**Summary of volume per atom and formation energy across crystals of four elements**

Calculated volume per atom and formation energy for 13 crystals of four elements are tabulated here. Method: PBE+U, program: VASP. The atomic mass column is taken from the formula and was not calculated.

```
crystal,structure,mean atomic mass (u),volume per atom (Å³),formation energy (eV/atom)
Al3FeCo2O8,R-3m,27.3,10.08,-2.555
Cr2FeSbO6,R3,37.8,11.41,-1.943
NaAlCoF6,P321,24.8,11.83,-3.180
NaVMo2O8,C2/c,32.8,11.89,-2.198
Fe3Bi2SbO9,C2/m,56.7,12.60,-1.671
BaCoC2O6,C2/m,31.6,12.68,-2.165
ErFeGe2O7,C2/m,43.7,12.75,-2.490
SrVBO5,P3_121,28.7,13.34,-2.880
Ca3Nb2MnO9,P-3m1,33.7,13.63,-3.020
Sr3MnTlO6,C2/c,56.2,14.80,-2.451
NaNiHg2F7,Imma,56.0,14.98,-1.996
Gd2Mn3Sb4S12,Cm,64.3,21.95,-1.043
Cs3K3CoO4,P6_3mc,58.1,23.53,-1.185
```

The formation energy ranges from -3.180 eV/atom for NaAlCoF6 to -1.043 eV/atom for Gd2Mn3Sb4S12. The mean atomic mass and the formation energy tend to rise together, with some exceptions. Not every pair follows this. For ErFeGe2O7 the mean atomic mass is 43.7 u, for BaCoC2O6 it is 31.6 u, yet the formation energy of ErFeGe2O7, at -2.490 eV/atom, is lower than the -2.165 eV/atom of BaCoC2O6. Cr2FeSbO6 and Sr3MnTlO6 give one more exception. Although the mean atomic mass of Sr3MnTlO6 is higher (56.2 u compared with 37.8 u), the formation energy of Sr3MnTlO6 is lower: -2.451 eV/atom compared with -1.943 eV/atom for Cr2FeSbO6. Of the entries, 3 contain antimony. Their formation energy averages -1.552 eV/atom, that of the others -2.412 eV/atom.